# Volume per atom and Young's modulus across crystals that contain tellurium

For 12 crystals that contain tellurium, we calculated the volume per atom and Young's modulus with PET-OMAD-S in UPET 0.3.1, and the results are gathered in the table below.

| crystal | structure | volume per atom (Å³) | Young's modulus (GPa) |
|---|---|---|---|
| MgCd5Te3Se2S | Cm | 30.22 | 37 |
| CdCu2GeTe4 | I-4 | 28.19 | 49 |
| Mg6SiTe2C | Fm-3m | 20.97 | 71 |
| InSbTe2 | R-3m | 30.54 | 45 |
| IrSbTe | P2_13 | 22.00 | 190 |
| Mg4TeSeS2 | Cmmm | 20.29 | 101 |
| Zn2Cd2TeSeS2 | Fmm2 | 24.74 | 56 |
| SnPbTe2 | P4/mmm | 32.32 | 54 |
| HgTe | zinc blende | 34.66 | 24 |
| Te5Se3 | Pm-3m | 27.40 | 43 |
| Hg3Te2S | I-4m2 | 31.34 | 34 |
| CdCu2SnTe4 | Aem2 | 29.72 | 37 |

For the Young's modulus, the two extremes are IrSbTe, at 190 GPa, and HgTe, at 24 GPa. Crystals with a larger volume per atom mostly have a lower Young's modulus, although this is a tendency rather than a strict rule. An exception appears with SnPbTe2 and CdCu2SnTe4. The Young's modulus of SnPbTe2 is higher (54 GPa, against 37 GPa for CdCu2SnTe4), even though SnPbTe2 has the larger volume per atom (32.32 Å³, against 29.72 Å³).